# Band gaps of crystals that contain boron

Using Quantum ESPRESSO 7.5, the band gaps of the 6 crystals that contain boron collected in this table were computed with WC. All crystal structures were relaxed beforehand with rev-vdW-DF2. As for the mean atomic mass, it is fixed by the formula and does not depend on the calculations.

| crystal | mean atomic mass (u) | band gap (eV) |
|---|---|---|
| BN (P6_3/mmc) | 12.4 | 3.43 |
| B4AsN3 (P-6m2) | 20.0 | 0.33 |
| B4PN3 (P-6m2) | 14.5 | 0.28 |
| Ga2InB3P6 (P3m1) | 39.4 | 0.00 |
| AlGa2B3P6 (P3m1) | 32.1 | 0.00 |
| B4SbN3 (P-6m2) | 25.9 | 0.00 |

Crystals with a larger band gap tend to have a lower mean atomic mass. One deviation concerns B4AsN3 and B4PN3, where the band gap is larger for B4AsN3 (0.33 eV, compared with 0.28 eV for B4PN3) but the mean atomic mass of B4AsN3 (20.0 u) is higher than that of B4PN3 (14.5 u). The series B4PN3 0.28 eV, B4AsN3 0.33 eV, B4SbN3 0.00 eV shows no consistent rise or fall of the band gap as one element is exchanged for those below it in its group.